I calculated the change in volume per atom and maximum gap near the Fermi level of 7 mercury-doped crystals with r2SCAN in VASP, and the table below lists the results.

\begin{tabular}{lrrrr}
\hline
crystal & crystal structure & defect & change in volume (\%) & max. gap near the Fermi level (eV) \\
\hline
Ag3AsSe4 & I-42m & Hg-doped, cell of 32 atoms & 1.06 & 0.5 \\
InAgO2 & R-3m & Hg-doped, cell of 28 atoms & 1.30 & 0.5 \\
Al5B2P7 & Imm2 & Hg-doped, cell of 28 atoms & 0.86 & 0.7 \\
GaBPN & Pmn2\_1 & Hg-doped, cell of 32 atoms & 5.34 & 0.7 \\
AlCuO2 & R-3m & Hg-doped, cell of 28 atoms & 3.13 & 0.8 \\
B6P5N & Cm & Hg-doped, cell of 48 atoms & 3.68 & 1.3 \\
CdS & wurtzite & Hg-doped, cell of 36 atoms & 0.13 & 1.5 \\
\hline
\end{tabular}

In these crystals the change in volume per atom and the maximum gap near the Fermi level look unrelated.